## Computed work function and density of states near the Fermi level across sheets that contain tantalum

Here are 7 sheets that contain tantalum, with their work function and density of states near the Fermi level as calculated with vdW-DF-cx using SIESTA 5.4.2. The structures themselves come from an earlier relaxation with PBE+D3(BJ).

```
crystal             form  work function (eV)  DOS within 0.2 eV of the Fermi level (states/eV per atom)
TaS2            2 layers               6.118                                                       0.76
Ta2WS6          2 layers               6.110                                                       0.54
TaNb2Se6        2 layers               5.278                                                       0.52
TaWS4       single layer               6.003                                                       0.41
TaSnTe4         2 layers               5.079                                                       0.33
Hf3TaSe5S3  single layer               5.226                                                       0.30
Ta2PdSe6        2 layers               5.259                                                       0.14
```

By and large, the larger the work function, the higher the density of states near the Fermi level. Not every pair fits. With a work function of 5.259 eV, Ta2PdSe6 is ahead of TaSnTe4 at 5.079 eV, but its density of states near the Fermi level of 0.14 states/eV per atom is lower than the 0.33 states/eV per atom of TaSnTe4. Split the table in two. The 4 crystals that contain sulfur average 5.864 eV in work function, the remainder 5.205 eV.